Results for silver-doped crystals: substitution energy, change in volume per atom and distance to the site's neighbours

Calculations with MACE-MPA-0, carried out in MACE, gave the substitution energy, change in volume per atom and distance to the site's neighbours of 8 silver-doped crystals shown in the table.

| crystal | crystal structure | defect | substitution energy (eV) | change in volume (%) | mean distance to neighbours (Å) |
|---|---|---|---|---|---|
| Al2CdTe4 | I4_1/amd | Ag-doped, cell of 28 atoms | 0.6 | -0.93 | 2.777 |
| TiSi2O6 | C2 | Ag-doped, cell of 36 atoms | 11.9 | -0.89 | 1.989 |
| CdGeAs2 | I-42d | Ag-doped, cell of 40 atoms | 0.6 | -0.58 | 2.590 |
| Au | fcc | Ag-doped, cell of 27 atoms | -0.2 | -0.06 | 2.940 |
| TaWMo2 | Heusler | Ag-doped, cell of 32 atoms | 2.0 | 0.21 | 2.816 |
| Mg2Cd4SeS5 | P3m1 | Ag-doped, cell of 36 atoms | 2.8 | 0.44 | 2.615 |
| MnSe | NiAs type | Ag-doped, cell of 36 atoms | 0.2 | 0.84 | 2.820 |
| CuSn | NiAs type | Ag-doped, cell of 32 atoms | 0.3 | 1.55 | 2.793 |

In most cases, a higher substitution energy was accompanied by a smaller distance to the site's neighbours. An exception was Ag-doped TaWMo2, whose substitution energy of 2.0 eV exceeded the 0.6 eV of Ag-doped Al2CdTe4, while its distance to the site's neighbours of 2.816 Å was larger than the 2.777 Å of Ag-doped Al2CdTe4. Defect energies were calculated for neutral defects, with atoms exchanged with the pure elements.